The table lists the maximum zone-centre phonon frequency without LO shift, mean nearest-neighbour distance and refractive index of 6 crystals of three elements, calculated with PBEsol in VASP.

| crystal | structure | max. phonon at Γ, no LO shift (cm⁻¹) | mean nearest-neighbour distance (Å) | long-wavelength refractive index |
|---|---|---|---|---|
| YPS4 | I-4 | 537 | 2.1697 | 2.70 |
| NbVO5 | Cm | 964 | 1.7695 | 2.41 |
| Mg3TeSe2 | I-4m2 | 306 | 2.6167 | 2.26 |
| ZrGeO4 | Pc | 767 | 1.8692 | 2.23 |
| Li8HfO6 | R-3 | 679 | 1.9264 | 1.84 |
| CsCaBr3 | P6_3/mmc | 282 | 3.0561 | 1.75 |

The mean nearest-neighbour distance ranges from 1.7695 Å for NbVO5 to 3.0561 Å for CsCaBr3. Ranking the crystals by maximum zone-centre phonon frequency without LO shift gives the reverse of the sequence obtained by ranking them by mean nearest-neighbour distance.